I ran MACE-MPA-0+D3(BJ) calculations in MACE for 8 crystals of space group P3m1 that contain oxygen, and the table collects the resulting elastic constant C33, formation energy, volume per atom and maximum zone-centre phonon frequency without LO shift.

| crystal | C33 (GPa) | formation energy (eV/atom) | volume per atom (Å³) | max. phonon at Γ, no LO shift (cm⁻¹) |
|---|---|---|---|---|
| Mg3BeO4 | 227.4 | -2.73 | 10.79 | 916 |
| GdScO3 | 184.3 | -3.64 | 12.65 | 541 |
| MgZnCdO3 | 206.6 | -1.82 | 13.43 | 588 |
| LaScO3 | 146.2 | -3.58 | 13.86 | 566 |
| CaZn2O3 | 175.8 | -1.97 | 13.90 | 544 |
| MgZnCd2O4 | 180.7 | -1.63 | 14.21 | 561 |
| BaGeCO | 117.2 | -0.62 | 17.83 | 450 |
| CeSO | 66.4 | -2.67 | 19.60 | 380 |

The highest elastic constant C33 in the table belongs to Mg3BeO4 (227.4 GPa), and the lowest to CeSO (66.4 GPa). The volume per atom and the elastic constant C33 broadly run in opposite directions here. A larger volume per atom usually means a lower elastic constant C33, though not in every case. MgZnCd2O4 goes against this. Its volume per atom is larger than that of LaScO3 (14.21 Å³ against 13.86 Å³), yet its elastic constant C33 is higher (180.7 GPa against 146.2 GPa).